Computed values of band gap, density and mean nearest-neighbour distance: crystals that contain gallium

The table lists band gap, density and mean nearest-neighbour distance for 8 crystals that contain gallium, calculated with MS2 in GPAW 26.7.0. The mean atomic mass derives from the composition alone and was not part of the calculations.

```
crystal            band gap (eV)  density (g/cm³)  mean atomic mass (u)  mean nearest-neighbour distance (Å)
AlGaB2N4 (Amm2)            3.291             4.35                 21.79                                1.695
GaP (rock salt)            0.000             4.97                 50.35                                2.562
ScAlGaN3 (I4mm)            1.197             5.16                 30.61                                2.040
GaIn2As2P (Imm2)           0.415             5.21                 80.03                                2.522
Ga3In3As5N (Pm)            0.000             5.64                 78.52                                2.344
GaInSb2 (R3m)              0.000             5.66                107.02                                2.689
GaN (zinc blende)          1.597             5.87                 41.87                                1.974
LiGa6Pd (P4/mmm)           0.000             6.16                 66.46                                2.586
```

A larger band gap mostly goes with a smaller mean nearest-neighbour distance in this set. An exception is GaIn2As2P: its band gap is larger than that of Ga3In3As5N (0.415 eV against 0.000 eV), but its mean nearest-neighbour distance is larger (2.522 Å against 2.344 Å).